The values in the following table are the band gaps of 9 crystals that contain sulfur. I obtained them from rMGGAC calculations carried out in VASP. The structures used here had been relaxed beforehand with HSE06+D3, not with the method of the calculations themselves. The column of mean atomic mass needs no calculation, since the formula fixes it.

```
crystal,structure,mean atomic mass (u),band gap (eV)
H4CSN2,Pmc2_1,10,4.18
H4CSN2,P-42_1m,10,4.42
H5C9SClO,P-1,12,1.61
CSO,R3m,20,5.70
SO2,Aea2,21,3.38
CS2,rutile,25,3.70
SiS2,P2_1/c,31,4.06
WS2,P6_3/mmc,83,1.29
PtS2,CdI2 type,86,1.15
```

Where one crystal has a higher mean atomic mass than another, its band gap is usually smaller. The band gap of SiS2 is larger than that of H5C9SClO (4.06 eV against 1.61 eV), even though SiS2 has the higher mean atomic mass (31 u against 12 u).